## Computed effective hole mass, mean nearest-neighbour distance, band gap and effective electron mass for crystals that contain sulfur

For 10 crystals that contain sulfur, the table lists effective hole mass, mean nearest-neighbour distance, band gap and effective electron mass. These are calculated values, obtained with rev-vdW-DF2 in VASP 6.6.1.

| crystal | structure | hole mass (mₑ) | mean nearest-neighbour distance (Å) | band gap (eV) | electron mass (mₑ) |
|---|---|---|---|---|---|
| Pb2SeS | P4/nmm | 0.1 | 2.989 | 0.326 | 0.13 |
| Sn4Te3S | Cmc2_1 | 0.3 | 2.819 | 0.339 | 0.18 |
| BiSbTe2S | Cm | 0.3 | 2.913 | 0.530 | 0.18 |
| BiSbSe2S | Cm | 0.5 | 2.785 | 0.355 | 0.20 |
| Bi2S3 | C2/m | 1.0 | 2.644 | 0.508 | 0.21 |
| Sb2Te2S | Cm | 0.2 | 2.758 | 0.297 | 0.27 |
| PtS2 | P6_3mc | 1.4 | 2.400 | 0.710 | 0.29 |
| PtSnSe2S2 | P2_1/m | 0.4 | 2.489 | 0.302 | 0.38 |
| WMoS4 | Pmma | 0.7 | 2.411 | 0.841 | 0.62 |
| MoS2 | R3m | 0.7 | 2.409 | 0.849 | 0.64 |

The band gap is largest for MoS2, at 0.849 eV, and smallest for Sb2Te2S, at 0.297 eV. Broadly, the larger the effective hole mass, the larger the band gap, though the rule is not strict. There are exceptions, such as BiSbSe2S compared with BiSbTe2S. The effective hole mass is larger for BiSbSe2S, at 0.5 mₑ rather than 0.3 mₑ, and yet the band gap is smaller, at 0.355 eV rather than 0.530 eV. Comparing PtS2 with MoS2 turns up another exception. The effective hole mass of PtS2 is larger at 1.4 mₑ, against 0.7 mₑ for MoS2, whereas its band gap is smaller, at 0.710 eV against 0.849 eV. Averaged over the 3 crystals that contain selenium, the band gap is 0.328 eV. For the others it is 0.582 eV.